For this exercise I calculated the volumes per atom of 14 crystals that contain zirconium with CHGNet 0.3.0, running the chgnet package, and collected the results in the table below. Only the mean atomic mass is not a calculated result here. The formula determines it.

```
crystal    structure  volume per atom (Å³)  mean atomic mass (u)
ZrMoSiN          R3m                 13.99                    57
ZrC2          P6/mmm                  9.92                    38
Zr3HfO8         C2/m                 13.18                    48
ZrTiO4            Pc                 11.38                    34
ZrTi2O6           C2                 21.79                    31
ZrO2        P4_2/nmc                 11.71                    41
Zr3SnO8        I-42m                 11.83                    43
ZrHfO4          P2_1                 11.53                    56
ZrRh       CsCl type                 18.14                    97
ZrTiS4        P4/nbm                 19.59                    45
ZrNb3C4         R-3m                 11.82                    52
ZrHfO4        P2_1/m                 11.51                    56
Zr2HfGeO8       Pmm2                 11.34                    47
Zr2HfN3        P-3m1                 12.07                    67
```

In this table, volume per atom and mean atomic mass are not related in any clear way. I split the table into the 3 crystals that contain titanium and the remaining ones. Their mean volumes per atom are 17.59 Å³ and 12.46 Å³. The largest volume per atom in the table belongs to ZrTi2O6 (21.79 Å³), the smallest to ZrC2 (9.92 Å³).